Here are the minimum direct gaps I calculated for 9 crystals that contain phosphorus, using PBEsol+D3(BJ) as implemented in SIESTA. I should add that the structures used here had already been relaxed with PBEsol. The mean atomic mass is listed only for reference, since it follows from the formula rather than from the calculations.

| crystal | minimum direct gap (eV) | mean atomic mass (u) |
|---|---|---|
| Ga4SbAs2P3 (Cm) | 0.550 | 64.3 |
| Al2Ga2AsP3 (Pm) | 1.304 | 45.2 |
| AlIn4P5 (Cm) | 1.157 | 64.1 |
| Ga3As2P (Pmn2_1) | 0.957 | 65.0 |
| Ga3SbAsP (Imm2) | 0.320 | 72.8 |
| Al3AsPN (Imm2) | 0.410 | 33.5 |
| Al2GaP2N (I-4m2) | 0.339 | 33.3 |
| Al2GaSbP2 (I-4m2) | 0.997 | 51.2 |
| GaIn2P3 (I-4m2) | 0.923 | 65.4 |

Between the mean atomic mass and the minimum direct gap I can see no clear relation in this table. No crystal in the table has a minimum direct gap above that of Al2Ga2AsP3, which is 1.304 eV, or below that of Ga3SbAsP, which is 0.320 eV. Ga4SbAs2P3 and AlIn4P5 have nearly the same mean atomic mass, 64.3 u and 64.1 u, yet their minimum direct gaps differ clearly, at 0.550 eV and 1.157 eV.